Results for films that contain arsenic: electron affinity, minimum direct gap and ionisation energy

The table below lists the electron affinity, minimum direct gap and ionisation energy of 11 films that contain arsenic, calculated with PBE0@PBE in GPAW 26.7.0. All calculations were performed on structures that had been relaxed beforehand with PBE.

```
crystal	crystal structure	film	electron affinity (eV)	minimum direct gap (eV)	ionisation energy (eV)
AlIn2As3(100)	I-4m2	6.4 Å	4.09	2.159	5.728
GaAlAs2(100)	C2	20.3 Å	3.60	2.263	5.864
Al6Ga4Sb5As5(100)	–	8 Å, Sb at the surface	3.49	1.794	5.287
AlInAs2(11-20)	R3m	8.4 Å	3.40	2.461	5.864
Ga2AsP(11-20)	R3m	8.0 Å	3.38	2.869	5.874
AlGaInAs3(010)	Imm2	8.3 Å	3.37	2.392	5.752
GaInAsP(11-20)	P3m1	8.3 Å	3.36	2.617	5.982
Al2SbAs(11-20)	R3m	4.2 Å	3.10	3.133	6.115
Ga3AlAs4(11-20)	P3m1	4.1 Å	3.10	3.240	6.336
Na2LiGaAs2(110)	Cmce	13.9 Å	2.89	1.988	4.846
K2Sn2SbAs(11-20)	P3m1	4.3 Å	1.95	1.866	3.805
```

The electron affinity and the minimum direct gap do not appear to be related in any systematic way here. For the 7 crystals that contain aluminium, the electron affinity averages 3.45 eV. The corresponding figure for the other crystals is 2.90 eV. The electron affinity ranges from 1.95 eV for K2Sn2SbAs(11-20) to 4.09 eV for AlIn2As3(100).